Volume per atom, effective hole mass and density of crystals of three elements

This table covers 9 crystals of three elements. For each, the volume per atom, effective hole mass and density were computed with vdW-DF-cx. VASP was used.

```
crystal   structure  volume per atom (Å³)  hole mass (mₑ)  density (g/cm³)
ScAuO2         R-3m                  13.7            0.37             8.31
CuRhO2         R-3m                  11.6            2.06             7.09
InBN2          P3m1                  10.5            0.37             6.09
LiSbTe2        R-3m                  27.7            0.58             5.76
NbAg3Se4      P-43m                  28.1            0.61             5.41
GaInSe2      P6_3mc                  26.8            0.14             5.30
GeSiC2        P-4m2                  11.3            0.41             4.57
ZrNCl          R-3m                  17.3            0.99             4.49
Na2Se2S      Cmc2_1                  23.5            0.40             3.34
```

In this table, no clear relation is seen between effective hole mass and volume per atom.